# Maximum gap near the Fermi level, defect formation energy and outward shift of the neighbours calculated for point defects in crystals that contain phosphorus

The maximum gap near the Fermi level, defect formation energy and outward shift of the neighbours shown here were obtained from r2SCAN calculations in the unnamed code for 12 point defects in crystals that contain phosphorus.

| crystal | crystal structure | defect | max. gap near the Fermi level (eV) | defect formation energy (eV) | mean outward shift of neighbours (Å) |
|---|---|---|---|---|---|
| Ga2InP3 | P6_3mc | In-on-Ga antisite (site 2 of 2), cell of 36 atoms | 1.277 | 0.3 | 0.141 |
| Na4Mg4Sb3P | Cm | Sb-on-P antisite, cell of 48 atoms | 1.064 | 0.0 | 0.150 |
| GaIn2P3 | P3m1 | Ga-on-In antisite (site 1 of 4), cell of 36 atoms | 1.045 | -0.3 | -0.141 |
| Al2AsP | R3m | P-on-Al antisite (next to 3 As and 1 P), cell of 64 atoms | 0.978 | 3.3 | 0.063 |
| GaP | zinc blende | P-on-Ga antisite, cell of 32 atoms | 0.740 | 2.2 | 0.061 |
| AlGaSbP | Cm | Al-on-Ga antisite, −1.5% biaxial strain in the (10-10) plane, cell of 36 atoms | 0.553 | -0.1 | 0.008 |
| GaIn3SbP3 | R3m | Ga vacancy, cell of 31 atoms | 0.536 | 2.8 | -0.497 |
| Al2In2BiP3 | Pm | Bi-on-In antisite (next to 1 Bi and 3 P), cell of 32 atoms | 0.503 | 1.9 | 0.191 |
| GaIn5Sb2P4 | C222 | In vacancy (site 3 of 3), cell of 23 atoms | 0.398 | 3.7 | -0.150 |
| In4SbAsP2 | Pmm2 | P-on-In antisite (next to 1 As, 2 P and 1 Sb), cell of 32 atoms | 0.396 | 2.5 | -0.112 |
| AlGa3P2N2 | Cm | Al vacancy, cell of 31 atoms | 0.347 | 4.3 | 0.258 |
| In7As5P2 | R3m | As-on-P antisite (site 2 of 2), cell of 42 atoms | 0.284 | -0.1 | 0.060 |

Of all the crystals in the table, the Al vacancy in AlGa3P2N2 had the largest outward shift of the neighbours (0.258 Å), and the Ga vacancy in GaIn3SbP3 had the smallest outward shift of the neighbours (-0.497 Å). No clear relation between maximum gap near the Fermi level and outward shift of the neighbours could be seen in this table. Averaged over the 5 crystals that contain antimony, the outward shift of the neighbours was -0.120 Å. For the other crystals it was 0.090 Å.

The defects were neutral, and their energies were taken for atoms exchanged with the pure elements.